Debye temperature, lattice parameter a and formation energy for a set of crystals of space group I4mm that contain tungsten

Each row gives Debye temperature, lattice parameter a and formation energy for one of 7 crystals of space group I4mm that contain tungsten. The values come from PET-OMat-S calculations in UPET 0.3.1.

```
crystal     elastic Debye temperature (K)   a (Å)  formation energy (eV/atom)
Pt3W4                               239.9  2.7534                       -0.09
CoW2Si3Ge3                          379.0  3.2853                       -0.03
WMoN2                               466.8  2.8712                       -0.23
NbNiWSi6                            477.0  3.2801                       -0.28
HfTaWC3                             516.9  3.1833                       -0.47
TaNbWSi6                            547.0  3.2617                       -0.39
TiTaWC3                             585.0  3.1117                       -0.49
```

In most cases, the crystal with the higher formation energy has the lower Debye temperature. An exception: CoW2Si3Ge3 has a higher formation energy than Pt3W4 (-0.03 eV/atom against -0.09 eV/atom), yet its Debye temperature of 379.0 K is higher than the 239.9 K of Pt3W4. Of the crystals listed, 3 contain tantalum. Their mean Debye temperature is 549.6 K, against 390.7 K for the others.